UPET 0.3.1 calculations with PET-MAD-S 1.6 provided the density and volume per atom of the 9 crystals of space group R-3m in the table. The mean atomic mass is not a result of the calculations. It follows from the chemical formula.

| crystal | mean atomic mass (u) | density (g/cm³) | volume per atom (Å³) |
|---|---|---|---|
| Ga4Br7 | 76.2 | 3.923 | 32.3 |
| CdPb3S4 | 107.8 | 7.166 | 25.0 |
| CdAg | 110.1 | 9.747 | 18.8 |
| LaNi2Si | 71.1 | 6.848 | 17.2 |
| KHF2 | 19.5 | 1.913 | 16.9 |
| Hf3N2 | 112.7 | 13.555 | 13.8 |
| Ni3IrSi8 | 49.4 | 6.060 | 13.5 |
| MgHfN2 | 57.7 | 8.575 | 11.2 |
| GaInN2 | 53.1 | 8.035 | 11.0 |

The density is highest for Hf3N2, at 13.555 g/cm³, and lowest for KHF2, at 1.913 g/cm³. Crystals with a higher mean atomic mass generally have a higher density as well. Ga4Br7 and GaInN2 are one exception. Ga4Br7 has the higher mean atomic mass of the two, 76.2 u compared with 53.1 u, while its density, 3.923 g/cm³, is lower than that of GaInN2, 8.035 g/cm³. For Ga4Br7, the heavier atoms are more than offset by a larger volume per atom, 32.3 Å³ compared with 11.0 Å³ for GaInN2, and Ga4Br7 is consequently less dense than GaInN2. Another exception concerns CdPb3S4 and MgHfN2. The mean atomic mass of CdPb3S4, 107.8 u, is higher than that of MgHfN2, 57.7 u, yet the density of CdPb3S4, 7.166 g/cm³, is lower than that of MgHfN2, 8.575 g/cm³. MgHfN2 has the lighter atoms, yet CdPb3S4 is less dense. The reason is the larger volume per atom of CdPb3S4, 25.0 Å³ as against 11.2 Å³. Averaged over the 3 crystals that contain nitrogen, the density is 10.055 g/cm³. Over the other crystals it is 5.943 g/cm³.